Computed net spin moment per atom and volume per atom of crystals that contain nickel

The table below collects the net spin moment per atom and volume per atom of 13 crystals that contain nickel, all of which were calculated at the vdW-DF-C09 level with SIESTA.

```
crystal,net moment per atom (μB),volume per atom (Å³)
Fe2Ni (antifluorite),2.123,13.1
NiGeP2Se6 (C2),0.193,22.9
Ni4N (Pm-3m),0.260,10.0
NiH2O2 (P-3m1),0.400,7.2
Co2NiAg (Pmm2),0.964,12.2
ZnNiPt2 (P4/mmm),0.097,13.4
MnNi (Amm2),0.000,10.6
FeNi3 (Cu3Au type),1.175,10.6
Fe3Ni3Sn2 (P-6m2),0.902,13.0
NiPt (WC type),0.526,13.1
Co2NiCu (Pmm2),0.939,10.7
NiPtF6 (R-3),0.250,11.4
Ni3Pt (Cu3Au type),0.587,11.7
```

The volumes per atom do not follow the net spin moments per atom in any recognisable way across these crystals.